In the table, 8 crystals of space group P3_121 are given with their maximum atomic spin moments, which were obtained from r2SCAN calculations in VASP. The crystal structures had been relaxed with PBE+U before these calculations. Mean atomic masses are taken from the formulas and are not results of the calculations. Calculations like these leave open whether all listed crystals can be made, since some of them exist only on paper.

| crystal | max. spin moment of an atom (μB) | mean atomic mass (u) |
|---|---|---|
| MnBPO5 | 4.6 | 22.09 |
| MnBSbO5 | 4.6 | 33.44 |
| BaCoO2 | 2.4 | 57.07 |
| SrLi2CrO4 | 1.9 | 27.19 |
| CrSnBO5 | 1.1 | 32.69 |
| CaVAlO5 | 0.0 | 24.75 |
| SrVBO5 | 0.0 | 28.67 |
| VGaO4 | 0.0 | 30.78 |

Between mean atomic mass and maximum atomic spin moment, no clear connection can be made out for these crystals. Among the listed crystals, 3 contain vanadium. Their mean maximum atomic spin moment is 0.0 μB, against 2.9 μB for the others.